# Table of density, elastic constant C12 and volume per atom for crystals that contain indium

Listed here are 10 crystals that contain indium with their density, elastic constant C12 and volume per atom, as calculated with PBE+D3(BJ) in CP2K 2026.2.

| crystal | density (g/cm³) | C12 (GPa) | volume per atom (Å³) |
|---|---|---|---|
| LiInAg2 (Heusler) | 8.1 | 70.44 | 17.3 |
| InTlSbN (P3m1) | 7.9 | 50.82 | 23.9 |
| Al2GaInP4 (R3m) | 3.5 | 50.82 | 21.6 |
| In3As2N (I-4m2) | 5.9 | 39.84 | 23.9 |
| AlIn2P3 (I-4m2) | 4.1 | 32.78 | 23.8 |
| LiInTe2 (I-42d) | 4.9 | 23.46 | 32.0 |
| Ca2LiIn (Heusler) | 3.0 | 22.36 | 27.6 |
| GaInSe2 (P6_3mc) | 5.2 | 21.72 | 27.2 |
| GaInSe2 (R3m) | 5.3 | 21.44 | 27.1 |
| GaInTe2 (R3m) | 5.6 | 17.14 | 32.9 |

Of the crystals listed, LiInAg2 has the highest elastic constant C12, 70.44 GPa, and GaInTe2 the lowest, 17.14 GPa. On the whole, the elastic constant C12 is lower where the volume per atom is larger. The tendency does not hold for LiInTe2 and GaInSe2 (R3m): with 32.0 Å³ the volume per atom of LiInTe2 is larger than the 27.1 Å³ of GaInSe2 (R3m), while the elastic constant C12 of LiInTe2, 23.46 GPa, is higher than that of GaInSe2 (R3m), 21.44 GPa.